# Computed volume per atom and Fermi velocity across crystals of the CsCl type that contain copper

Below are 8 crystals of the CsCl type that contain copper with their volume per atom and Fermi velocity, as calculated in VASP 6.6.1 with LDA.

```
crystal  volume per atom (Å³)  mean Fermi velocity (×10⁵ m/s)
NiCu                   10.490                           1.966
CuRu                   12.117                           4.057
TiCu                   13.580                           2.361
NbCu                   14.513                           4.313
HfCu                   15.764                           2.823
ScCu                   15.994                           4.778
ZrCu                   16.333                           3.215
YCu                    19.441                           5.880
```

There is a rough trend that the volume per atom is larger where the Fermi velocity is higher. The trend breaks for CuRu and HfCu. CuRu has a Fermi velocity of 4.057 ×10⁵ m/s and HfCu one of 2.823 ×10⁵ m/s, yet the volume per atom is 12.117 Å³ for CuRu and 15.764 Å³ for HfCu, so smaller for CuRu. Of all crystals in the table, YCu has the highest Fermi velocity (5.880 ×10⁵ m/s) and NiCu the lowest Fermi velocity (1.966 ×10⁵ m/s).